## The effective hole masses of crystals of three elements

The following data cover 8 crystals of three elements. Their effective hole masses were calculated with PBE+D4, using VASP 6.6.1. The structures used had previously been relaxed with PBEsol. The mean atomic mass requires no calculation, being determined by the formula.

```
crystal	hole mass (mₑ)	mean atomic mass (u)
BeAgN (P2_1/c)	0.7	43.63
Cd4SiS6 (Cc)	1.3	60.92
GaAl3N4 (Pm)	0.7	25.84
Cs3Bi2Br9 (P-3m1)	1.2	109.70
TlCu7O4 (C2/m)	0.4	59.43
InCu7O4 (C2/m)	1.4	51.97
BeCuN (P2_1/c)	1.3	28.86
Mg3ZnO4 (P3m1)	1.0	25.29
```

In this table the effective hole mass and the mean atomic mass show no clear relation. At 1.4 mₑ, the effective hole mass of InCu7O4 is the largest in the table. The effective hole mass of TlCu7O4, at 0.4 mₑ, is the smallest.